# Calculated formation energy and band gap for crystals that contain caesium

The table lists formation energy and band gap for 13 crystals that contain caesium, calculated with PBE in VASP 6.6.1.

```
crystal       structure  formation energy (eV/atom)  band gap (eV)
Cs2MnFeS4          Imm2                      −0.875          0.000
CsSb2S4             P-1                      −0.531          1.460
CsLiCdF4         P4/mmm                      −2.337          3.148
Cs4Sn3PbI12          Pm                      −1.102          2.091
Cs3K9In2As6          Pm                      −0.389          0.201
CsLiS2             P3m1                      −0.720          1.040
Cs4SnPb3I12        I4/m                      −1.126          1.301
Cs2SeBr6          Fm-3m                      −1.066          1.916
Cs2Ba2I3Cl3        Pmmm                      −2.008          3.756
CsSrCl3              P1                      −2.325          4.976
CsTlICl            P4mm                      −1.370          2.758
Cs2Rb3KBr6         Cmmm                      −1.788          3.974
CsRbSnBr2Cl4      I-4m2                      −1.463          2.030
```

Crystals with a higher formation energy mostly have a smaller band gap. The trend breaks for CsSb2S4 and Cs2MnFeS4. Although the formation energy of CsSb2S4 is higher, at −0.531 eV/atom against −0.875 eV/atom, its band gap of 1.460 eV is larger than the 0.000 eV of Cs2MnFeS4.